# A table of formation energy, density and mean nearest-neighbour distance for crystals of space group Cm that contain silicon

The table below lists the formation energy, density and mean nearest-neighbour distance of 11 crystals of space group Cm that contain silicon, calculated with PBEsol in VASP. The mean atomic mass is not a calculated result. It follows directly from the formula.

```
crystal       formation energy (eV/atom)  density (g/cm³)  mean atomic mass (u)  mean nearest-neighbour distance (Å)
Pt8Si5Ge3                        −0.6417            12.94                 119.9                                 2.43
Co2Pt5RuSi8                      −0.7322            10.66                  88.7                                 2.34
Zr2SiGe3                         −0.7031             6.81                  71.4                                 2.64
Ti4Ni2WMoSi8                     −0.5204             6.07                  50.8                                 2.37
TaSi5SnC5                         0.1666             5.46                  41.7                                 1.92
Si4Ge2Sn3C5                       0.3705             5.30                  48.1                                 2.04
CoNiSiS4                         −0.5339             4.20                  39.1                                 2.20
Ca2Si2P3Br3                      −0.7228             3.16                  46.9                                 2.48
Si9Ge                             0.0050             2.66                  32.5                                 2.36
Si11Ge                            0.0128             2.61                  31.8                                 2.35
SiGeO4                           −2.2712             2.45                  27.5                                 1.65
```

Where the density is higher, the mean atomic mass is usually higher too. Not every pair follows this. For TaSi5SnC5 and Si4Ge2Sn3C5 the density is 5.46 g/cm³ and 5.30 g/cm³, and the mean atomic mass is 41.7 u and 48.1 u, so TaSi5SnC5 has the higher density but the lower mean atomic mass. To find a density, divide the mean atomic mass in u by the volume per atom in Å³, then multiply by 1.6605. The result is in g/cm³. Among these crystals, SiGeO4 has the lowest density (2.45 g/cm³) and Pt8Si5Ge3 the highest (12.94 g/cm³).